We look at 6 crystals that contain gallium in this table. The minimum optical phonon frequency and Young's modulus were calculated with r2SCAN+D3(BJ)-ATM, using the unnamed code. The mean atomic mass is not a calculated result. It follows from the formula.

```
crystal	structure	min. optical phonon at Γ (cm⁻¹)	Young's modulus (GPa)	mean atomic mass (u)
AlGa2As2P	P3m1	63.89	124	57.87
Ga3InTeSe3	P3m1	16.51	41	86.06
Ga3InTe2Se2	P3m1	16.47	39	92.14
GaIn3SbAs3	Amm2	31.47	73	95.09
GaIn3BiAs3	Amm2	18.87	62	105.99
LaGaAu	P6_3/mmc	63.91	101	135.20
```

Compare the minimum optical phonon frequency with the Young's modulus. On the whole, a higher minimum optical phonon frequency comes with a higher Young's modulus. Take LaGaAu and AlGa2As2P. The minimum optical phonon frequency of LaGaAu is higher, 63.91 cm⁻¹ against 63.89 cm⁻¹. But its Young's modulus is lower, 101 GPa against 124 GPa. LaGaAu has the highest minimum optical phonon frequency in the table, at 63.91 cm⁻¹. Ga3InTe2Se2 has the lowest minimum optical phonon frequency, at 16.47 cm⁻¹. Some of these crystals exist only on paper. Calculations of this kind cannot show which of them can be made.